This table holds 11 crystals that contain sulfur. Each row gives the heat capacity at 300 K, band gap and basal-plane thermal expansion coefficient at 300 K, calculated with PBEsol in VASP 6.6.1.

| crystal | isobaric heat capacity at 300 K (J/(K·mol of atoms)) | band gap (eV) | basal-plane thermal expansion coefficient at 300 K (×10⁻⁶/K) |
|---|---|---|---|
| BeS (wurtzite) | 18.1 | 3.4 | 6 |
| ZnBeS2 (P-4m2) | 20.6 | 2.9 | 6 |
| LuCuS2 (P3m1) | 23.4 | 1.2 | 12 |
| HgS (wurtzite) | 23.5 | 0.0 | 1 |
| KYS2 (R-3m) | 23.8 | 2.2 | 12 |
| InTlS2 (R-3m) | 24.4 | 0.4 | 9 |
| NaBiS2 (R-3m) | 24.4 | 1.4 | 18 |
| CsBiS2 (R-3m) | 24.7 | 1.2 | 20 |
| CdPb2S3 (P-3m1) | 24.9 | 0.6 | 15 |
| CdPb2SeS2 (P-3m1) | 25.1 | 0.5 | 16 |
| SnPb2S3 (P-3m1) | 25.3 | 0.0 | 23 |

- The table shows a trend. The basal-plane thermal expansion coefficient at 300 K is usually larger in crystals whose heat capacity at 300 K is higher.
- NaBiS2 has a heat capacity at 300 K of 24.4 J/(K·mol of atoms) and a basal-plane thermal expansion coefficient at 300 K of 18 ×10⁻⁶/K. CdPb2S3 has a higher heat capacity at 300 K, 24.9 J/(K·mol of atoms). Its basal-plane thermal expansion coefficient at 300 K, 15 ×10⁻⁶/K, is nonetheless smaller. This pair goes against the trend.
- Another exception comes from CdPb2SeS2 and CsBiS2. The heat capacity at 300 K of CdPb2SeS2 is 25.1 J/(K·mol of atoms), and that of CsBiS2 is 24.7 J/(K·mol of atoms). So CdPb2SeS2 has the higher heat capacity at 300 K. Still, its basal-plane thermal expansion coefficient at 300 K of 16 ×10⁻⁶/K is smaller than the 20 ×10⁻⁶/K of CsBiS2.
- Group the crystals. Those that contain lead (3 of them) average 25.1 J/(K·mol of atoms) in heat capacity at 300 K. The remaining ones average 22.9 J/(K·mol of atoms).